Table: Poisson's ratio, lattice parameter a, shear modulus and transverse speed of sound of crystals of space group Pm-3m that contain oxygen

This table gives calculated values of the Poisson's ratio, lattice parameter a, shear modulus and transverse speed of sound for 9 crystals of space group Pm-3m that contain oxygen. All calculations were carried out with PBEsol in GPAW.

| crystal | Poisson's ratio | a (Å) | shear modulus (GPa) | transverse speed of sound (km/s) |
|---|---|---|---|---|
| Ca3ZnO4 | 0.24 | 4.67 | 80 | 4.416 |
| Ba4Se3O | 0.26 | 6.39 | 25 | 2.227 |
| Mg3ZnO4 | 0.23 | 4.23 | 111 | 5.011 |
| Ca3PbO | 0.17 | 4.81 | 48 | 3.052 |
| Ca3CdO4 | 0.25 | 4.75 | 73 | 3.997 |
| Ba3PbO | 0.22 | 5.44 | 27 | 2.032 |
| Sr3PbO | 0.18 | 5.12 | 37 | 2.493 |
| Mg4SeO3 | 0.21 | 4.65 | 78 | 4.596 |
| Sr3ZnO4 | 0.25 | 4.98 | 60 | 3.365 |

At the top of the range for lattice parameter a is Ba4Se3O, with 6.39 Å. At the bottom is Mg3ZnO4, with 4.23 Å. If the crystals are compared in pairs, the one with the higher transverse speed of sound usually has the smaller lattice parameter a. The trend does not hold everywhere. Compare Ba4Se3O and Ba3PbO, with a transverse speed of sound of 2.227 km/s and 2.032 km/s respectively. Although Ba4Se3O has the higher transverse speed of sound, its lattice parameter a of 6.39 Å is larger than the 5.44 Å found for Ba3PbO.